The band gaps of 7 crystals of space group P3m1 were determined by PW91 calculations in Quantum ESPRESSO and are presented below. Structural relaxation preceded the present calculations and was carried out with LDA. Unlike the other columns, the mean atomic mass is determined by the formula alone and not by the calculations.

| crystal | band gap (eV) | mean atomic mass (u) |
|---|---|---|
| Sc2Al3GaN6 | 1.082 | 27.05 |
| Al3GaIn2N6 | 2.031 | 38.70 |
| Si3Sn | 0.000 | 50.74 |
| Si3Ge | 0.375 | 39.22 |
| Si2SnPb | 0.000 | 95.52 |
| Y2Al3GaN6 | 0.630 | 34.38 |
| TiSiC2 | 1.103 | 24.99 |

With some exceptions, the crystals with a higher mean atomic mass show a smaller band gap. A counterexample is given by Al3GaIn2N6 and Sc2Al3GaN6. With a mean atomic mass of 38.70 u, Al3GaIn2N6 exceeds Sc2Al3GaN6 (27.05 u) in this respect, but its band gap, 2.031 eV, is larger than the 1.082 eV found for Sc2Al3GaN6. With PW91, calculated band gaps typically fall below those obtained experimentally.